## Density and mean nearest-neighbour distance of crystals of space group Cmmm

The table lists the density and mean nearest-neighbour distance of 9 crystals of space group Cmmm. All values were calculated with EAM in LAMMPS 22 Jul 2025.

```
crystal,density (g/cm³),mean nearest-neighbour distance (Å)
Fe4Co5Ni,8.5,2.4452
Ni5Pd2Pt,11.8,2.5644
Fe2CoNi,8.4,2.5144
Co2NiPt,13.1,2.5482
TiPt2,15.5,2.7988
FeMo,9.2,2.5892
FePt3,19.2,2.6953
AuPd3,14.0,2.7841
TiTa3,13.6,2.8443
```

At the top of the range in mean nearest-neighbour distance stands TiTa3, with 2.8443 Å. At the bottom stands Fe4Co5Ni, with 2.4452 Å. In most cases, a higher density goes with a larger mean nearest-neighbour distance. Exceptions may occur. FePt3 is an exception. Its density is higher than that of TiTa3 (19.2 g/cm³ against 13.6 g/cm³). Yet its mean nearest-neighbour distance, 2.6953 Å, is smaller than that of TiTa3, 2.8443 Å.